The Debye temperature and formation energy of 7 crystals of space group R3 are listed in the table below. All values were calculated at the MACE-MPA-0 level with MACE.

| crystal | elastic Debye temperature (K) | formation energy (eV/atom) |
|---|---|---|
| Li16TaNbP8O | 455.2 | -0.83 |
| LuTaPb2O6 | 264.7 | -2.49 |
| HfCd2SnO6 | 329.6 | -2.12 |
| LuScO3 | 484.6 | -3.75 |
| Mg2TiGeO6 | 669.5 | -2.67 |
| PdPt3Bi7Sb | 165.2 | -0.28 |
| MgSc2HfO6 | 552.0 | -3.50 |

A tendency for the formation energy to be lower in crystals whose Debye temperature is higher can be seen in the table. Contrary to this tendency, Li16TaNbP8O has a higher Debye temperature than LuTaPb2O6 (455.2 K against 264.7 K), while its formation energy is higher (-0.83 eV/atom against -2.49 eV/atom).